For 8 crystals that contain cobalt, we calculated the maximum atomic spin moment, density of states near the Fermi level and Fermi velocity with revTPSS, using VASP, and gathered the results in the table. The structures themselves were not relaxed in these calculations. That step had been done earlier with PBEsol. The average atomic mass comes from the chemical formula rather than from the calculations.

\begin{tabular}{lrrrrr}
\hline
crystal & structure & max. spin moment of an atom (μB) & DOS within 0.2 eV of the Fermi level (states/eV per atom) & mean atomic mass (u) & mean Fermi velocity (×10⁵ m/s) \\
\hline
HfCoSi & half-Heusler & 0.6 & 1.17 & 88.5 & 1.897 \\
FeCoNi & I4mm & 2.7 & 1.04 & 57.8 & 2.185 \\
CoNi & CsCl type & 1.7 & 1.53 & 58.8 & 2.305 \\
CoNi & R-3m & 1.7 & 1.05 & 58.8 & 3.552 \\
CoPd & WC type & 1.9 & 0.95 & 82.7 & 3.580 \\
TiCo & CsCl type & 1.0 & 0.73 & 53.4 & 3.979 \\
CoAg & Cmmm & 1.8 & 0.75 & 83.4 & 4.187 \\
MnCdCoSi & P4mm & 2.5 & 0.38 & 63.6 & 4.346 \\
\hline
\end{tabular}

A higher Fermi velocity mostly comes with a lower density of states near the Fermi level. Not every crystal fits. CoNi (CsCl type) has a Fermi velocity of 2.305 ×10⁵ m/s and HfCoSi one of 1.897 ×10⁵ m/s, so the Fermi velocity of CoNi (CsCl type) is higher. Yet the density of states near the Fermi level of CoNi (CsCl type) is higher: 1.53 states/eV per atom against 1.17 states/eV per atom. CoNi (CsCl type) has the highest density of states near the Fermi level in the table, at 1.53 states/eV per atom, and MnCdCoSi the lowest, at 0.38 states/eV per atom. The 3 crystals that contain nickel have a mean density of states near the Fermi level of 1.21 states/eV per atom, compared with 0.80 states/eV per atom for the rest.